Volume per atom and elastic constant C11 of crystals of space group P4/mmm

Calculations with PET-MAD-S 1.6, performed in UPET, provide the volume per atom and elastic constant C11 of the 11 crystals of space group P4/mmm tabulated below.

```
crystal    volume per atom (Å³)  C11 (GPa)
ReWO6                      13.4     622.22
TaVCN                      10.0     466.73
ZrSiN2                     11.3     349.61
Y2GaInN4                   13.2     333.03
ZnAgPt2                    15.2     220.67
NbZn                       15.8     216.37
Y2PCl3                     27.1     138.93
Hf2SeSCl4                  31.3     120.38
MgZn3Bi2S                  25.5      88.92
LiCu4Sb2P                  20.6      44.05
K4Cd2CS2                   26.9      31.82
```

In general, the volume per atom is smaller where the elastic constant C11 is higher. The trend does not hold for all pairs. The elastic constant C11 of Y2PCl3 is higher than that of LiCu4Sb2P (138.93 GPa against 44.05 GPa), but its volume per atom is larger (27.1 Å³ against 20.6 Å³). The elastic constant C11 ranges from 31.82 GPa for K4Cd2CS2 to 622.22 GPa for ReWO6. Whether all of these crystals can actually be made is not addressed by calculations of this kind. Several exist only on paper.